We calculate the Fermi velocity and density of states near the Fermi level of 7 crystals of three elements with r2SCAN in Quantum ESPRESSO and collect the values in the table below. The structures come from a prior relaxation with PBEsol. The formula alone fixes the mean atomic mass, so it is not a calculated result.

| crystal | mean atomic mass (u) | mean Fermi velocity (×10⁵ m/s) | DOS within 0.2 eV of the Fermi level (states/eV per atom) |
|---|---|---|---|
| BaMnAu2 (P4/mmm) | 146.55 | 5.096 | 0.645 |
| HfCrMo2 (P2/m) | 105.60 | 4.537 | 0.824 |
| HfMoSi (P3m1) | 100.84 | 4.112 | 0.489 |
| HfMoC (P3m1) | 95.48 | 2.203 | 0.495 |
| TaNbC (P3m1) | 95.29 | 3.966 | 0.252 |
| VMoH (Cm) | 49.30 | 5.746 | 0.351 |
| Cu2NF (P-4m2) | 40.02 | 3.649 | 0.308 |

A higher density of states near the Fermi level tends to go with a higher mean atomic mass. Compare HfCrMo2 with BaMnAu2: HfCrMo2 has the higher density of states near the Fermi level (0.824 states/eV per atom versus 0.645 states/eV per atom) but the lower mean atomic mass (105.60 u versus 146.55 u). HfCrMo2 has the highest density of states near the Fermi level in the table, 0.824 states/eV per atom, and TaNbC the lowest, 0.252 states/eV per atom. Of the crystals, 3 contain hafnium. Their mean density of states near the Fermi level is 0.603 states/eV per atom, compared with 0.389 states/eV per atom for the rest.